## Films that contain titanium: work function and mean nearest-neighbour distance

Calculations with PBEsol in GPAW 26.7.0 gave the work function and mean nearest-neighbour distance shown here. The table contains 6 films that contain titanium.

```
crystal         crystal structure                     film  work function (eV)  mean nearest-neighbour distance (Å)
TiMoSi(001)                     –   7 Å, Mo at the surface                 4.8                                2.552
Ti2AlMo(110)              Heusler                    8.9 Å                 4.5                                2.647
Ti2SiGe(010)                P-6m2                    5.2 Å                 3.9                                2.512
Ti2CO(11-20)                 R-3m                    4.5 Å                 3.4                                2.071
Hf3TiN2(010)                 Amm2                   11.2 Å                 3.6                                2.146
Ti5Al2Ge8(010)                  –  11 Å, Al at the surface                 4.5                                2.588
```

- The mean nearest-neighbour distance and the work function tend to rise together. Where the mean nearest-neighbour distance is larger, the work function is mostly larger too.
- Ti2AlMo(110) and TiMoSi(001) form an exception. The mean nearest-neighbour distance of Ti2AlMo(110) is 2.647 Å, against 2.552 Å for TiMoSi(001). The work function of Ti2AlMo(110) is 4.5 eV, which is smaller than the 4.8 eV of TiMoSi(001).
- The mean nearest-neighbour distance ranges from 2.071 Å for Ti2CO(11-20) to 2.647 Å for Ti2AlMo(110).